Calculated values (HSE06+D3(BJ), VASP 6.6.1) of the minimum direct gaps are listed for 17 crystals that contain gallium. The crystal structures were relaxed beforehand with r2SCAN+D3(BJ). Mean atomic mass: taken from the formula, not from the calculations.

```
crystal,structure,minimum direct gap (eV),mean atomic mass (u)
GaH2N,P3m1,4.9,21.4
GaBAsN,Amm2,2.7,42.4
GaS,R3m,2.8,50.9
GaInS3,Cmc2_1,3.0,56.1
GaInS2,P6_3mc,2.0,62.2
Ga2SeS,R3m,2.2,62.6
GaIn3S4,Cm,1.8,67.8
GaSe,P6_3mc,1.9,74.3
GaSe,R-3m,1.7,74.3
GaSe,R3m,1.9,74.3
GaSe,P-6m2,1.9,74.3
GaSeBr7,Pc,3.2,78.7
Ga2TeSe,P-3m1,1.3,86.5
Ga2TeSe,R3m,1.2,86.5
GaTe,C2/m,1.7,98.7
GaTe,R3m,1.4,98.7
GaTe,P6_3/mmc,1.5,98.7
```

GaH2N has the largest minimum direct gap in the table, 4.9 eV, and Ga2TeSe (R3m) the smallest, 1.2 eV. Minimum direct gap and mean atomic mass mostly run opposite: a larger minimum direct gap usually means a lower mean atomic mass. This does not hold for GaSeBr7 and GaInS2. The minimum direct gap of GaSeBr7, 3.2 eV, exceeds the 2.0 eV of GaInS2, but the mean atomic mass of GaSeBr7 is higher: 78.7 u against 62.2 u. The minimum direct gap falls step by step along GaS 2.8 eV, GaSe (R3m) 1.9 eV, GaTe (R3m) 1.4 eV, where one element is replaced by the next in its group. Mean minimum direct gap: 1.4 eV for the 5 crystals that contain tellurium, 2.5 eV for the rest.